## Niobium-doped crystals: change in volume per atom, gap between filled and empty levels, distance to the site's neighbours and maximum atomic spin moment

This table holds change in volume per atom, gap between filled and empty levels, distance to the site's neighbours and maximum atomic spin moment of 8 niobium-doped crystals. Each value is an r2SCAN result from the unnamed code.

| crystal | crystal structure | defect | change in volume (%) | gap between filled and empty levels (eV) | mean distance to neighbours (Å) | max. spin moment of an atom (μB) |
|---|---|---|---|---|---|---|
| ZnTe | wurtzite | Nb-doped, cell of 36 atoms | 1.2 | 0.00 | 2.78 | 1.988 |
| ZnS | P6_3mc | Nb-doped, cell of 32 atoms | 1.6 | 0.00 | 2.45 | 1.657 |
| Y2O3 | C2/m | Nb-doped, cell of 30 atoms | -1.5 | 1.10 | 2.31 | 1.095 |
| Cu2ZnSnSe4 | I-42m | Nb-doped, cell of 40 atoms | -0.6 | 0.05 | 2.49 | 0.737 |
| CdGeP2 | I-42d | Nb-doped, cell of 32 atoms | 1.0 | 0.25 | 2.41 | 0.558 |
| Ba2SnO4 | I4/mmm | Nb-doped, cell of 35 atoms | 0.1 | 0.34 | 2.07 | 0.534 |
| K3NaSe2O8 | P-3m1 | Nb-doped, cell of 42 atoms | 2.3 | 0.00 | 1.85 | 0.475 |
| BaTiS4 | C2/c | Nb-doped, cell of 48 atoms | 0.3 | 0.47 | 2.49 | 0.474 |

Change in volume per atom and gap between filled and empty levels tend to move in opposite directions. A larger change in volume per atom usually comes with a smaller gap between filled and empty levels. Against the trend, Nb-doped BaTiS4 has a larger change in volume per atom than Nb-doped Cu2ZnSnSe4, 0.3 % against -0.6 %, and a gap between filled and empty levels that is larger, 0.47 eV against 0.05 eV. Averaged over the 3 crystals that contain zinc, the gap between filled and empty levels comes to 0.02 eV. Over the others it comes to 0.43 eV.